For 8 crystals that contain germanium, the table gives the minimum optical phonon frequency and bulk modulus as calculated with SevenNet-0 in SevenNet. The mean atomic mass column is derived from the formula, not computed.

```
crystal     structure  min. optical phonon at Γ (cm⁻¹)  mean atomic mass (u)  bulk modulus (GPa)
Y2Al2SiGe        Amm2                               99                    55                  80
Ge3SnSe4         Cmmm                             −117                    82                  60
Lu2SiGeO7          Pm                               75                    51                 105
Mg2SiGeN4          Pc                              165                    26                 158
BaGe2O5           P-1                              −91                    45                  71
NiPdGe2        Pmn2_1                               59                    78                 118
Co3IrSi3Ge         R3                              110                    66                 183
Sc2GeTe4        I-4m2                               17                    96                  39
```

At 165 cm⁻¹, the minimum optical phonon frequency of Mg2SiGeN4 is the highest in the table. At −117 cm⁻¹, that of Ge3SnSe4 is the lowest. On the whole, the minimum optical phonon frequency is higher where the bulk modulus is higher. Not all crystals follow this. NiPdGe2 has a higher bulk modulus than Y2Al2SiGe (118 GPa against 80 GPa) but a lower minimum optical phonon frequency (59 cm⁻¹ against 99 cm⁻¹). Of the crystals, 4 contain silicon. Their mean minimum optical phonon frequency is 112 cm⁻¹, against −33 cm⁻¹ for the others. In this table a negative frequency denotes an imaginary mode. Its presence means the structure is unstable as given.